# The ionisation energy, electron affinity, surface energy and band gap of films that contain antimony

We calculated the ionisation energy, electron affinity, surface energy and band gap of 7 films that contain antimony with r2SCAN in GPAW. The table reports the results.

| crystal | crystal structure | film | ionisation energy (eV) | electron affinity (eV) | surface energy (J/m²) | band gap (eV) |
|---|---|---|---|---|---|---|
| GeSnSb2Te5(010) | Cm | 6.2 Å | 4.6 | 3.69 | 0.1 | 1.0 |
| AlGa2Sb2As(010) | Imm2 | 8.6 Å | 4.9 | 3.94 | 0.6 | 1.0 |
| In3SbAsP(100) | Imm2 | 10.9 Å | 4.9 | 4.09 | 0.5 | 0.8 |
| PbSbAsO6(11-20) | P312 | 10.4 Å | 7.4 | 4.30 | 0.9 | 3.1 |
| Ga6SbAs5(10-10) | P31m | 6.1 Å | 5.4 | 4.46 | 0.6 | 1.0 |
| Al2SbAs(11-20) | P3m1 | 6.3 Å | 5.4 | 4.46 | 0.7 | 0.9 |
| B3SbAs2(11-20) | P3m1 | 7.0 Å | 5.2 | 4.63 | 1.3 | 0.6 |

As a rule, a higher surface energy goes with a larger electron affinity, though the rule need not hold for every pair. One exception is PbSbAsO6(11-20). Its surface energy of 0.9 J/m² exceeds the 0.6 J/m² of Ga6SbAs5(10-10), but its electron affinity (4.30 eV) is smaller than that of Ga6SbAs5(10-10) (4.46 eV). The electron affinity is largest for B3SbAs2(11-20) (4.63 eV). It is smallest for GeSnSb2Te5(010) (3.69 eV).